For 8 films that contain germanium, I calculated surface energy relative to the bulk and H2 and band gap with r2SCAN in GPAW, and the table collects them.

```
crystal       crystal structure              film  surface energy against bulk and H2 (J/m²)  band gap (eV)
Si2Ge(11-20)               P3m1   3.9 Å, H-capped                                      0.192           2.40
SiGe4(100)                 C2/m   5.7 Å, H-capped                                      0.484           2.04
SiGe2(100)                 Imma   5.9 Å, H-capped                                      0.282           1.75
SiGe5(100)                I-4m2   6.0 Å, H-capped                                      0.323           1.72
SiGe3(100)                 C2/m   6.5 Å, H-capped                                      0.299           1.36
Ge3Sn(11-20)                R3m   8.3 Å, H-capped                                      0.343           1.03
Si4GeSn(010)               Imm2  12.0 Å, H-capped                                      0.160           0.68
GeSn(001)                  Pmma  18.5 Å, H-capped                                      0.844           0.00
```

The highest surface energy relative to the bulk and H2 in the table belongs to GeSn(001) at 0.844 J/m², and the lowest to Si4GeSn(010) at 0.160 J/m². There's no obvious connection between band gap and surface energy relative to the bulk and H2 in these numbers.